# Crystals of space group Ibam: effective electron mass and band gap

For this table we took 6 crystals of space group Ibam and ran PBE+D3 calculations in VASP to get their effective electron mass and band gap.

```
crystal  electron mass (mₑ)  band gap (eV)
SiSe2                 0.711           1.62
SnSe2                 0.509           1.13
Sr2CdP2               0.934           1.01
GeSe2                 0.494           0.77
Sr2ZnP2               0.571           0.75
Sr2HgP2               0.726           0.45
```

Put side by side, effective electron mass and band gap showed no clear relation for these crystals. The 3 crystals that contain selenium had a mean effective electron mass of 0.571 mₑ, compared with 0.744 mₑ for the others.